This entry collects calculated values of the density of states near the Fermi level and change in volume per atom for 15 point defects in crystals that contain scandium. All calculations were carried out in VASP at the r2SCAN level.

```
crystal   crystal structure                      defect  DOS within 0.4 eV of the Fermi level (states/eV per atom)  change in volume (%)
YSc2N3                P-3m1   O-doped, cell of 36 atoms                                                        0.1                  −0.3
ScN               rock salt   V-doped, cell of 32 atoms                                                        0.1                  −1.6
Sc3TiN4               Pm-3m                    8.33% Cd                                                        0.2                   1.2
ScTaC2                 Pmmn                     12.5% B                                                        0.2                   1.4
ScH2               fluorite                     3.12% O                                                        0.2                   1.0
ScIrAs                P-62m                     16.7% S                                                        0.4                   0.2
ScAl2           cubic Laves  Ti-doped, cell of 24 atoms                                                        0.5                  −1.6
ScTe               P6_3/mmc                       25% Y                                                        0.6                   3.8
Sc2C              CdI2 type   O-doped, cell of 27 atoms                                                        0.8                  −2.0
ScNi2           cubic Laves  Co-doped, cell of 24 atoms                                                        0.8                  −0.2
Sc6FeSb2              P-62m  Sn-doped, cell of 27 atoms                                                        0.9                   0.2
Mg2Sc              P6_3/mmc                    6.25% Al                                                        0.9                  −1.5
ScRu2              P6_3/mmc                    8.33% Ti                                                        1.0                  −0.6
Sc2Al              P6_3/mmc                    16.7% In                                                        1.0                   1.4
ScZr                   P3m1                        5% W                                                        1.2                  −1.5
```

The change in volume per atom ranges from −2.0 % for O-doped Sc2C to 3.8 % for ScTe with 25% Y. The density of states near the Fermi level does not appear to follow the change in volume per atom in any systematic way for the crystals listed here.